**Calculated density of states near the Fermi level and maximum atomic spin moment of point defects in crystals that contain cobalt**

For 8 point defects in crystals that contain cobalt, the table gives the density of states near the Fermi level and maximum atomic spin moment, all calculated in GPAW 26.7.0 at the PBEsol level.

| crystal | crystal structure | defect | DOS within 0.4 eV of the Fermi level (states/eV per atom) | max. spin moment of an atom (μB) |
|---|---|---|---|---|
| Ga3Co2Ir | P4/mmm | Ga vacancy (next to 8 Co and 6 Ga), cell of 23 atoms | 0.46 | 0.0 |
| Al4CoCu2Ir | P4mm | 25% Ge | 0.41 | 0.0 |
| Al2CoAg | P4/mmm | 25% Ni, −3% biaxial strain in the (001) plane | 0.42 | 0.4 |
| AlCoCu | P3m1 | 25% Pt | 0.84 | 1.1 |
| Co | fcc | Al-doped, cell of 27 atoms | 1.10 | 1.7 |
| Co3Ni4Pt | P4/mmm | 25% Cu | 1.18 | 1.7 |
| Co3Ru | P6_3/mmc | Fe-doped, cell of 24 atoms | 1.39 | 2.5 |
| FeCo | P4/mmm | Fe-on-Co antisite, −3.6% biaxial strain in the (001) plane, cell of 32 atoms | 0.80 | 2.7 |

The density of states near the Fermi level and the maximum atomic spin moment mostly move together, so a higher density of states near the Fermi level usually means a larger maximum atomic spin moment. Co3Ni4Pt with 25% Cu doesn't follow this tendency: its density of states near the Fermi level is higher than that of the Fe-on-Co antisite in FeCo (1.18 states/eV per atom against 0.80 states/eV per atom), yet its maximum atomic spin moment is smaller (1.7 μB against 2.7 μB).